In this section I turn to 16 crystals that contain calcium. Their density of states near the Fermi level, band gap, mean nearest-neighbour distance and density, as listed below, come from calculations with LDA that I carried out in GPAW.

| crystal | structure | DOS within 0.2 eV of the Fermi level (states/eV per atom) | band gap (eV) | mean nearest-neighbour distance (Å) | density (g/cm³) |
|---|---|---|---|---|---|
| CaNiH3 | cubic perovskite | 0.17 | 0.0 | 1.86 | 4.143 |
| CaCuH3 | cubic perovskite | 0.04 | 0.0 | 1.91 | 4.037 |
| CaPdH3 | cubic perovskite | 0.14 | 0.0 | 1.97 | 5.127 |
| CaTaO3 | cubic perovskite | 0.22 | 0.0 | 2.14 | 7.284 |
| CaNbSO2 | P4/mmm | 0.27 | 0.0 | 2.22 | 4.356 |
| CaRh2P2 | I4/mmm | 0.56 | 0.0 | 2.43 | 6.788 |
| CaCo2Ge2 | I4/mmm | 0.44 | 0.0 | 2.44 | 6.615 |
| CaRu2P2 | I4/mmm | 0.28 | 0.0 | 2.46 | 6.582 |
| CaNi2As2 | I4/mmm | 0.46 | 0.0 | 2.47 | 6.572 |
| CaZnBeGe2 | P4/nmm | 0.18 | 0.0 | 2.48 | 5.281 |
| CaCu5 | P6/mmm | 0.44 | 0.0 | 2.51 | 7.072 |
| Ca2CdPd2 | Immm | 0.41 | 0.0 | 2.77 | 6.374 |
| Ca2P | R-3m | 0.69 | 0.0 | 2.78 | 1.917 |
| CaPt2 | cubic Laves | 0.71 | 0.0 | 2.82 | 13.354 |
| CaAg3 | I4/mmm | 0.42 | 0.0 | 2.96 | 8.124 |
| CaCdSb | P-62m | 0.50 | 0.0 | 3.00 | 5.971 |

By and large, density of states near the Fermi level and mean nearest-neighbour distance move in the same direction in this table. A counterexample: CaRh2P2 (density of states near the Fermi level 0.56 states/eV per atom, mean nearest-neighbour distance 2.43 Å) and Ca2CdPd2 (density of states near the Fermi level 0.41 states/eV per atom, mean nearest-neighbour distance 2.77 Å). The density of states near the Fermi level of CaRh2P2 is higher, yet its mean nearest-neighbour distance is smaller. The largest mean nearest-neighbour distance in the table belongs to CaCdSb and the smallest to CaNiH3.

Band gaps calculated with LDA are usually smaller than measured ones. With LDA, one should expect volumes slightly below the measured values and densities slightly above them.